Crystals of space group C2/m that contain copper: volume per atom and lattice parameter b

For 6 crystals of space group C2/m that contain copper we tabulate the volume per atom and lattice parameter b. These are computed results, obtained with MEAM using LAMMPS. The mean atomic mass is simply read off from the formula of each crystal, not obtained from the calculations.

\begin{tabular}{lrrr}
\hline
crystal & volume per atom (Å³) & b (Å) & mean atomic mass (u) \\
\hline
CuPt & 13.6 & 3.81 & 129 \\
Cu3Pt & 12.8 & 2.64 & 96 \\
Cu6Pt & 12.4 & 2.61 & 82 \\
Ni2Cu5 & 11.5 & 2.53 & 62 \\
Ni2Cu3 & 11.4 & 3.58 & 62 \\
NiCu & 11.3 & 2.52 & 61 \\
\hline
\end{tabular}

The mean atomic mass and the volume per atom tend to rise together: a higher mean atomic mass mostly goes with a larger volume per atom.